Crystals of space group Pm that contain tin: band gaps

This table holds band gaps for 9 crystals of space group Pm that contain tin. The calculations used r2SCAN as implemented in VASP 6.6.1. The relaxed structures come from PBE. The column with mean atomic mass needs no calculation. The formula fixes it.

| crystal | mean atomic mass (u) | band gap (eV) |
|---|---|---|
| Ni4CuAg7Sn4 | 96 | 0.00 |
| Ni3PtSi2Sn2 | 83 | 0.00 |
| Fe3Mo3GeSn | 81 | 0.00 |
| Mn3Ni3Sn2 | 72 | 0.00 |
| Si5Sn3 | 62 | 0.27 |
| Ge3Sn3N8 | 49 | 0.93 |
| HfSiGe3SnN8 | 47 | 1.82 |
| Mg2ZnCdSn4O12 | 45 | 1.93 |
| Si2Ge3SnN8 | 36 | 2.51 |

A larger band gap tends to go with a lower mean atomic mass. For the 3 crystals that contain nitrogen, the band gap averages 1.75 eV. The remaining crystals average 0.37 eV.